## Calculated effective electron mass and band gap of crystals that contain germanium

For 10 crystals that contain germanium, the effective electron mass and band gap were calculated with optB88-vdW using VASP, and the results are gathered in the following table. Structural relaxation had been performed earlier with PBE, and the resulting crystal structures were used as they were. Whereas the other quantities were calculated, the mean atomic mass is obtained directly from the formula of each crystal.

```
crystal,structure,mean atomic mass (u),electron mass (mₑ),band gap (eV)
SiGeO4,I4_1md,27.5,0.33,2.8
Si4GeSnO12,C2,27.5,0.62,3.6
MgGeO3,C2/m,29.0,0.35,2.7
ZrSiGeO6,P2,32.0,0.78,4.3
SiGeSnO6,P2,35.0,0.48,2.7
Ti2Ge3SnO9,P4/mmm,38.4,0.31,1.4
Zr2GeO6,C222,39.0,0.68,4.3
SiGePbO6,P2,44.9,0.64,1.4
SiGe,R3m,50.4,0.26,0.5
GeSnTeSe,R3m,99.5,0.28,0.5
```

- Looking across the table, the band gap is mostly larger where the effective electron mass is larger, even if this does not hold for every pair of crystals.
- The comparison between SiGePbO6 and SiGeO4 does not fit this picture. The effective electron mass of SiGePbO6 is 0.64 mₑ, larger than the 0.33 mₑ of SiGeO4, but the band gap of SiGePbO6 is smaller, at 1.4 eV compared with 2.8 eV.
- Of all the crystals listed, ZrSiGeO6 shows the largest effective electron mass (0.78 mₑ), while the smallest effective electron mass belongs to SiGe (0.26 mₑ).